# Calculated ionisation energy, electron affinity and band gap for films with (100) faces

The following values of ionisation energy, electron affinity and band gap were obtained by calculation for 9 films with (100) faces. All calculations used HSE06@PBE as implemented in GPAW. Structural relaxation had been carried out earlier with r2SCAN, not with the method of these calculations.

```
crystal	crystal structure	film	ionisation energy (eV)	electron affinity (eV)	band gap (eV)
BaH2(100)	Pnma	9.9 Å	5.4	1.65	3.8
AlInAs2(100)	Pmn2_1	4.2 Å	5.8	3.47	2.4
LiC(100)	Immm	7.3 Å	6.9	2.05	4.8
ZnCd2Se2S(100)	I-4m2	6.3 Å	6.2	3.80	2.4
Ga5P4N(100)	Imm2	5.6 Å	5.9	4.52	1.4
SnO2(100)	Pbcn	9.5 Å	9.3	6.53	2.7
HfSnO4(100)	Cmmm	6.8 Å	8.9	5.48	3.4
CsAuBr3(100)	I4/mmm	7.6 Å	7.0	4.80	2.2
RbKS3(100)	Cmc2_1	14.7 Å	5.3	2.87	2.4
```

- Of all entries, SnO2(100) has the highest ionisation energy (9.3 eV) and RbKS3(100) the lowest (5.3 eV).
- In general, the ionisation energy is higher where the electron affinity is larger.
- Against the tendency, AlInAs2(100) shows a larger electron affinity than LiC(100) (3.47 eV against 2.05 eV) together with a lower ionisation energy (5.8 eV against 6.9 eV).